Here we look at 10 point defects in crystals that contain gallium. For each of them the table gives the maximum gap near the Fermi level and maximum shift of a host atom, calculated with PBE+D3(BJ) in VASP 6.6.1.

| crystal | crystal structure | defect | max. gap near the Fermi level (eV) | max. shift of a host atom (Å) |
|---|---|---|---|---|
| GaInS2 | P-6m2 | In-on-Ga antisite, cell of 32 atoms | 1.057 | 0.162 |
| GaInSe2 | R3m | Se vacancy (next to 3 In), −1.6% biaxial strain in the (0001) plane, cell of 27 atoms | 0.900 | 0.373 |
| GaInSeS | P-3m1 | In-on-Ga antisite, cell of 32 atoms | 0.671 | 0.190 |
| GaIn3Se2S2 | P3m1 | S vacancy (next to 3 In), cell of 31 atoms | 0.530 | 0.240 |
| Ga7InSe8 | Cm | Ga vacancy (site 2 of 7), cell of 31 atoms | 0.396 | 1.115 |
| GaIn3Se4 | P3m1 | In-on-Ga antisite, cell of 32 atoms | 0.392 | 0.171 |
| GaIn3Te4 | P3m1 | O interstitial, cell of 33 atoms | 0.337 | 0.386 |
| Ga4TeSeS2 | R3m | S-on-Se antisite, cell of 32 atoms | 0.309 | 0.035 |
| Ga4Te2SeS | P3m1 | Ga interstitial, cell of 33 atoms | 0.281 | 0.267 |
| GaIn3Te2Se2 | P3m1 | Te-on-Se antisite (site 1 of 2), cell of 32 atoms | 0.227 | 0.074 |

The maximum gap near the Fermi level of the In-on-Ga antisite in GaInS2, 1.057 eV, is the largest in the table, while that of the Te-on-Se antisite in GaIn3Te2Se2, 0.227 eV, is the smallest. In this table the maximum shift of a host atom and the maximum gap near the Fermi level show no clear relation to each other. The mean maximum gap near the Fermi level is 0.289 eV for the 4 crystals that contain tellurium, and 0.658 eV for those that do not.